Films with (110) faces that contain nitrogen: calculated ionisation energy and mean nearest-neighbour distance

Calculations with PBEsol in Quantum ESPRESSO have given us the ionisation energy and mean nearest-neighbour distance of 8 films with (110) faces that contain nitrogen, which are set out in the table below.

| crystal | crystal structure | film | ionisation energy (eV) | mean nearest-neighbour distance (Å) |
|---|---|---|---|---|
| CdCN2(110) | I-42d | 6.9 Å | 6.028 | 1.448 |
| BN(110) | zinc blende | 8.9 Å | 6.704 | 1.520 |
| MgSiN2(110) | I-42d | 4.9 Å | 5.072 | 1.767 |
| GaN(110) | zinc blende | 20.7 Å | 5.816 | 1.929 |
| GaAlN2(110) | P4/mmm | 10.4 Å | 4.397 | 2.048 |
| InN(110) | zinc blende | 14.1 Å | 5.263 | 2.125 |
| Sc3InN4(110) | P4/mmm | 6.8 Å | 3.962 | 2.195 |
| YSc2N3(110) | I4/mmm | 6.9 Å | 3.213 | 2.205 |

The mean nearest-neighbour distance ranges from 1.448 Å for CdCN2(110) up to 2.205 Å for YSc2N3(110). As the mean nearest-neighbour distance becomes larger, the ionisation energy generally becomes lower, though a few crystals may depart from this pattern. Against this trend, BN(110) combines a larger mean nearest-neighbour distance than CdCN2(110) (1.520 Å versus 1.448 Å) with an ionisation energy that is higher (6.704 eV versus 6.028 eV).